**Calculated density of states near the Fermi level and Fermi velocity for crystals that contain bismuth**

For 9 crystals that contain bismuth, we calculated the density of states near the Fermi level and Fermi velocity with PBE in SIESTA, and the results are gathered in the table below.

| crystal | structure | DOS within 0.2 eV of the Fermi level (states/eV per atom) | mean Fermi velocity (×10⁵ m/s) |
|---|---|---|---|
| NiPdBi2 | P-3m1 | 0.613 | 6.3 |
| GaBi | CsCl type | 0.589 | 11.2 |
| SnPbBiSb | R3m | 0.526 | 6.6 |
| SrBi | Cmcm | 0.774 | 4.2 |
| RhBi | NiAs type | 0.667 | 5.9 |
| GaBi | R-3m | 0.567 | 11.0 |
| PdBi | NiAs type | 0.471 | 8.5 |
| YRuBi | half-Heusler | 1.304 | 3.2 |
| NiBi | NiAs type | 0.669 | 5.8 |

GaBi (CsCl type) has the highest Fermi velocity of the table, 11.2 ×10⁵ m/s. At the other end is YRuBi, with 3.2 ×10⁵ m/s. Crystals with a higher Fermi velocity mostly have a lower density of states near the Fermi level, although this is a tendency rather than a strict rule. An exception appears with GaBi (CsCl type) and SnPbBiSb. The density of states near the Fermi level of GaBi (CsCl type) is higher (0.589 states/eV per atom, against 0.526 states/eV per atom for SnPbBiSb), even though GaBi (CsCl type) has the higher Fermi velocity (11.2 ×10⁵ m/s, against 6.6 ×10⁵ m/s).